**Calculated maximum atomic spin moment and maximum gap near the Fermi level of point defects in crystals that contain sulfur**

The following table contains the maximum atomic spin moment and maximum gap near the Fermi level of 7 point defects in crystals that contain sulfur. All values are calculated, using PBE+D3(BJ) in CP2K. All calculations start from geometries relaxed with PBE.

| crystal | crystal structure | defect | max. spin moment of an atom (μB) | max. gap near the Fermi level (eV) |
|---|---|---|---|---|
| ZnCd5Se5S | P3m1 | Zn-on-Se antisite (site 2 of 5), cell of 36 atoms | 0.000 | 0.518 |
| AlGaCu2S4 | P-3m1 | F interstitial, cell of 33 atoms | 0.198 | 0.735 |
| Li8SeS3 | Pm-3m | Li-on-Se antisite, cell of 48 atoms | 0.286 | 1.274 |
| SnS2 | – | As-doped, sheet, cell of 36 atoms | 0.471 | 1.027 |
| Al2SeS | – | Sb-doped, sheet, cell of 36 atoms | 0.525 | 1.268 |
| CsSbS2 | P2_1/c | 6.25% Cl | 0.782 | 0.740 |
| CaS | zinc blende | P-doped, cell of 32 atoms | 0.822 | 2.567 |

The maximum gap near the Fermi level ranges from 0.518 eV for the Zn-on-Se antisite in ZnCd5Se5S to 2.567 eV for P-doped CaS. There is a general tendency for the maximum gap near the Fermi level to be larger in crystals whose maximum atomic spin moment is larger. CsSbS2 with 6.25% Cl and the Li-on-Se antisite in Li8SeS3 run against this tendency. CsSbS2 with 6.25% Cl has the larger maximum atomic spin moment of the two (0.782 μB against 0.286 μB), yet its maximum gap near the Fermi level is smaller (0.740 eV against 1.274 eV).